### Crystals that contain oxygen: calculated band gaps

Calculations with WC in GPAW supply the band gaps of the 13 crystals that contain oxygen gathered in the following table. The structures used here had been relaxed beforehand with PBEsol. Only the mean atomic mass was not calculated, since it follows directly from the formula.

```
crystal                    mean atomic mass (u)  band gap (eV)
BeO (wurtzite)                            12.51            7.5
Mg4TiSiO8 (F-43m)                         21.51            4.6
ZrSiO4 (I4_1/a)                           30.55            4.2
MgSnO3 (R-3)                              38.20            2.7
ZrGe2SnO8 (C222)                          40.27            2.1
Sr3TiNb2O9 (P-3m1)                        42.70            0.0
NaLaZr2O6 (Pmm2)                          44.03            3.4
Sc2TiBiO6 (R3)                            44.28            0.0
Sr2CuWO6 (Fm-3m)                          51.86            0.0
La4AlCuO8 (C2/m)                          55.30            0.2
KLaIrO4 (I4mm)                            62.03            0.0
La2TiBiO6 (P4/mmm)                        63.07            0.0
HfPbO3 (cubic perovskite)                 86.74            2.3
```

In general, a larger band gap goes with a lower mean atomic mass, though not in every case. Against this tendency, HfPbO3 has a larger band gap than Sr3TiNb2O9 (2.3 eV against 0.0 eV) but a higher mean atomic mass (86.74 u against 42.70 u).